# Crystals that contain zinc: density and band gap

17 crystals that contain zinc were calculated with PBEsol in VASP. The table gives their density and band gap.

| crystal | density (g/cm³) | band gap (eV) |
|---|---|---|
| MgZn3C4N8 (C2) | 2.98 | 3.519 |
| Zn2AlAg2As (P4mm) | 7.33 | 0.000 |
| ZrZn2Cu3 (P-3m1) | 8.12 | 0.000 |
| Zn5PbTe3Se3 (P3m1) | 5.88 | 0.000 |
| ZnBeHg2 (P2_1) | 11.12 | 0.000 |
| MgZnPF (P-6m2) | 3.40 | 0.181 |
| Cs6ZnSnTe6 (Cm) | 4.38 | 1.132 |
| Zn2BeCu3 (P-3m1) | 7.94 | 0.000 |
| La2Zn3Ni2Pd2Ge3 (P-3m1) | 8.28 | 0.000 |
| ZnCdC2N4 (R-3m) | 4.54 | 2.132 |
| SrZn4Cu (Cmmm) | 6.57 | 0.000 |
| ZnCd3Se4 (Cmmm) | 6.88 | 0.000 |
| Zn4TeSeS2 (Cm) | 5.00 | 0.881 |
| Zn4P2S (P4/mmm) | 4.92 | 0.000 |
| VZn2BAs4 (I-4) | 5.25 | 0.000 |
| Nb3Zn (Pmm2) | 8.49 | 0.000 |
| ZnGeO2 (Cmc2_1) | 6.08 | 1.311 |

The density ranges from 2.98 g/cm³ for MgZn3C4N8 to 11.12 g/cm³ for ZnBeHg2. A higher density tends to go with a smaller band gap in this set. The trend breaks for ZnGeO2 and Zn4P2S. Although the density of ZnGeO2 is higher, at 6.08 g/cm³ against 4.92 g/cm³, its band gap of 1.311 eV is larger than the 0.000 eV of Zn4P2S.

As is usual for PBEsol, these band gaps are likely smaller than the measured ones.